### Fermi velocities of crystals of two elements

This table covers 15 crystals of two elements. Their Fermi velocities were calculated in GPAW at the PBEsol level. Prior to these calculations, each structure was relaxed using LDA. Mean atomic mass is set by the formula alone and is not a calculated quantity.

```
crystal    structure  mean atomic mass (u)  mean Fermi velocity (×10⁵ m/s)
VB         rock salt                 30.88                           4.422
FeO        rock salt                 35.92                           3.261
TiSi            Cmmm                 37.98                           4.690
MnNi            R-3m                 56.82                           2.918
ZrS           P4/nmm                 61.64                           5.331
MoP          WC type                 63.46                           6.346
PdSi       CsCl type                 67.25                           9.042
TiMo            R-3m                 71.91                           4.317
TiMo       CsCl type                 71.91                           4.493
TiMo            Cmmm                 71.91                           4.943
TaC      zinc blende                 96.48                           6.941
HfSi            Cmmm                103.29                           5.447
LaSe       rock salt                108.94                           7.041
Pd3Sn          P-6m2                109.49                           3.936
CeTe       CsCl type                133.86                           1.046
```

The highest Fermi velocity in the table belongs to PdSi (9.042 ×10⁵ m/s), the lowest to CeTe (1.046 ×10⁵ m/s). Within this set, Fermi velocity and mean atomic mass appear unrelated. For the 3 crystals that contain silicon, the mean Fermi velocity is 6.393 ×10⁵ m/s, compared with 4.583 ×10⁵ m/s for all other entries.